Here are 8 crystals of space group R3m with their elastic constant C13 and shear modulus, calculated with LDA using VASP 6.6.1.

<table>
<tr><th>crystal</th><th>C13 (GPa)</th><th>shear modulus (GPa)</th></tr>
<tr><td>AlBN2</td><td>105.5</td><td>148.29</td></tr>
<tr><td>YSc2AlN4</td><td>109.8</td><td>142.88</td></tr>
<tr><td>MgGeN2</td><td>65.9</td><td>74.10</td></tr>
<tr><td>Al5SbAs3P</td><td>38.8</td><td>38.78</td></tr>
<tr><td>Al2In3AsP4</td><td>42.4</td><td>36.41</td></tr>
<tr><td>Al2SbAs</td><td>34.6</td><td>34.03</td></tr>
<tr><td>AlIn4As2P3</td><td>39.7</td><td>33.28</td></tr>
<tr><td>MgZnTe2</td><td>29.9</td><td>17.10</td></tr>
</table>

In terms of elastic constant C13, the range runs from 29.9 GPa for MgZnTe2 up to 109.8 GPa for YSc2AlN4. Broadly speaking, a crystal with a higher shear modulus also has a higher elastic constant C13, but the pattern is not strict. Compare AlBN2 with YSc2AlN4. The shear modulus of AlBN2 is higher (148.29 GPa against 142.88 GPa), and still its elastic constant C13 of 105.5 GPa is lower than that of YSc2AlN4, which is 109.8 GPa.